We calculate the density, Young's modulus and mean nearest-neighbour distance of 6 crystals of space group P4_32_12. We use PBEsol and run the calculations in VASP 6.6.1. The table below shows the results.

```json
[
  {"crystal": "Ge", "density (g/cm³)": 5.9, "Young's modulus (GPa)": 113.5, "mean nearest-neighbour distance (Å)": 2.4815},
  {"crystal": "C", "density (g/cm³)": 3.6, "Young's modulus (GPa)": 1073.3, "mean nearest-neighbour distance (Å)": 1.5655},
  {"crystal": "HgP2", "density (g/cm³)": 6.4, "Young's modulus (GPa)": 83.9, "mean nearest-neighbour distance (Å)": 2.2819},
  {"crystal": "SO2", "density (g/cm³)": 1.8, "Young's modulus (GPa)": 8.1, "mean nearest-neighbour distance (Å)": 1.4537},
  {"crystal": "CO2", "density (g/cm³)": 3.2, "Young's modulus (GPa)": 306.4, "mean nearest-neighbour distance (Å)": 1.3742},
  {"crystal": "TeO2", "density (g/cm³)": 6.1, "Young's modulus (GPa)": 75.1, "mean nearest-neighbour distance (Å)": 1.9184}
]
```

The Young's modulus of C is 1073.3 GPa. This is the highest value here. The lowest value belongs to SO2, at 8.1 GPa. In this table the mean nearest-neighbour distance and the Young's modulus show no clear relation.